**Table of ionisation energy, band gap and mean nearest-neighbour distance for films that contain magnesium**

The ionisation energy, band gap and mean nearest-neighbour distance of 6 films that contain magnesium were obtained from PBE+D3(BJ) calculations run in SIESTA 5.4.2, and the results are tabulated here.

```
crystal         crystal structure    film  ionisation energy (eV)  band gap (eV)  mean nearest-neighbour distance (Å)
MgSiO3(0001)                  R-3   9.2 Å                     5.3          4.864                                1.823
MgTe(10-10)              wurtzite   7.9 Å                     5.8          2.591                                2.746
MgCdSeS(11-20)               P3m1  16.7 Å                     6.2          2.160                                2.493
MgZnO2(10-10)                R-3m   3.5 Å                     5.1          1.519                                2.008
MgSiSb2(010)               Pna2_1  13.5 Å                     4.7          0.800                                2.633
MgSnN2(11-20)                 R3m   6.8 Å                     5.1          0.415                                2.035
```

The calculated ionisation energy was highest for MgCdSeS(11-20) (6.2 eV) and lowest for MgSiSb2(010) (4.7 eV). Crystals with a higher ionisation energy mostly had a larger band gap as well. One counterexample was MgCdSeS(11-20), whose ionisation energy of 6.2 eV was higher than that of MgSiO3(0001), at 5.3 eV. Its band gap, 2.160 eV, was nevertheless smaller than the 4.864 eV found for MgSiO3(0001).